# Debye temperature and minimum optical phonon frequency for a set of crystals that contain titanium

Below are 11 crystals that contain titanium. Their Debye temperature and minimum optical phonon frequency come from PET-OMat-S calculations run in UPET. The mean atomic mass needs no calculation of the crystal. It is fixed by the chemical formula.

| crystal | elastic Debye temperature (K) | mean atomic mass (u) | min. optical phonon at Γ (cm⁻¹) |
|---|---|---|---|
| TiNi6Si4 (P-6m2) | 484 | 47 | 130.49 |
| Ti4Ir7Ge6 (Im-3m) | 350 | 116 | −67.60 |
| TiAgPt2 (P-6m2) | 227 | 136 | 49.34 |
| Hf2TiNbO8 (Pmmm) | 520 | 52 | −177.26 |
| HfTi3Nb2N6 (P4/mmm) | 622 | 49 | 62.32 |
| Ca2TiNiO6 (P4/mmm) | 669 | 28 | −175.94 |
| Ti2TaRu4W (P4/mmm) | 256 | 108 | 60.27 |
| TiAlO3 (R3c) | 714 | 25 | 204.32 |
| Ti2GaRh (Pmmm) | 303 | 67 | 110.46 |
| Ti4Co7Si3Ge3 (R3m) | 555 | 53 | 84.15 |
| Ti2PtSi2 (P4/mbm) | 459 | 69 | 67.96 |

- The Debye temperature and the mean atomic mass tend to run against each other. A higher Debye temperature usually comes with a lower mean atomic mass.
- This does not hold for Ti4Co7Si3Ge3 against TiNi6Si4. With 555 K its Debye temperature is higher than the 484 K of TiNi6Si4, but its mean atomic mass is higher: 53 u compared with 47 u.
- Averaged over the 3 crystals that contain oxygen, the Debye temperature is 634 K. Over the rest it is 407 K.

When a frequency in this table is negative, it should be read as imaginary. The presence of an imaginary frequency tells us that this form of the structure is not stable.